For 17 films with (111) faces, r2SCAN calculations in VASP yield the work function, surface energy, mean nearest-neighbour distance and density of states near the Fermi level shown in the table.

| crystal | crystal structure | film | work function (eV) | surface energy (J/m²) | mean nearest-neighbour distance (Å) | DOS within 0.2 eV of the Fermi level (states/eV per atom) |
|---|---|---|---|---|---|---|
| Pd(111) | fcc | 8.9 Å | 5.294 | 1.56 | 2.760 | 2.28 |
| Rb2SbCl6(111) | Fm-3m | 17.5 Å | 5.274 | 0.08 | 2.740 | 0.39 |
| HgPt3(111) | Cu3Au type | 4.6 Å | 5.163 | 1.21 | 2.748 | 1.24 |
| Au(111) | fcc | 11.8 Å | 5.147 | 0.89 | 2.904 | 0.29 |
| Ru(111) | fcc | 4.4 Å | 5.044 | 2.38 | 2.504 | 1.28 |
| Ni(111) | fcc | 4.1 Å | 4.996 | 2.13 | 2.411 | 1.21 |
| CdPt3(111) | Cu3Au type | 11.5 Å | 4.987 | 1.35 | 2.799 | 0.94 |
| Ni3Sn(111) | Cu3Au type | 8.5 Å | 4.720 | 1.55 | 2.529 | 1.25 |
| Cu3Ag(111) | Cu3Au type | 8.6 Å | 4.707 | 1.25 | 2.569 | 0.25 |
| Ru2P(111) | antifluorite | 15.8 Å | 4.691 | 1.88 | 2.375 | 1.17 |
| Ga2Au(111) | antifluorite | 10.5 Å | 4.388 | 0.76 | 2.636 | 0.43 |
| Al2Cu(111) | antifluorite | 9.9 Å | 4.229 | 1.43 | 2.455 | 0.50 |
| Cr(111) | bcc | 11.4 Å | 4.152 | 3.78 | 2.324 | 0.95 |
| Al(111) | fcc | 9.3 Å | 4.060 | 0.97 | 2.809 | 0.46 |
| YGa3(111) | Cu3Au type | 14.6 Å | 4.042 | 0.92 | 2.917 | 0.33 |
| YIn3(111) | Cu3Au type | 5.3 Å | 3.535 | 0.80 | 3.039 | 0.70 |
| Ba(111) | fcc | 7.1 Å | 2.271 | 0.31 | 4.397 | 2.08 |

At 4.397 Å, the mean nearest-neighbour distance of Ba(111) is the largest in the set. Cr(111) has the smallest, 2.324 Å. Crystals with a higher surface energy mostly have a smaller mean nearest-neighbour distance. The trend fails for YGa3(111) against Rb2SbCl6(111): YGa3(111) leads in surface energy (0.92 J/m² against 0.08 J/m²), but its mean nearest-neighbour distance is larger (2.917 Å against 2.740 Å).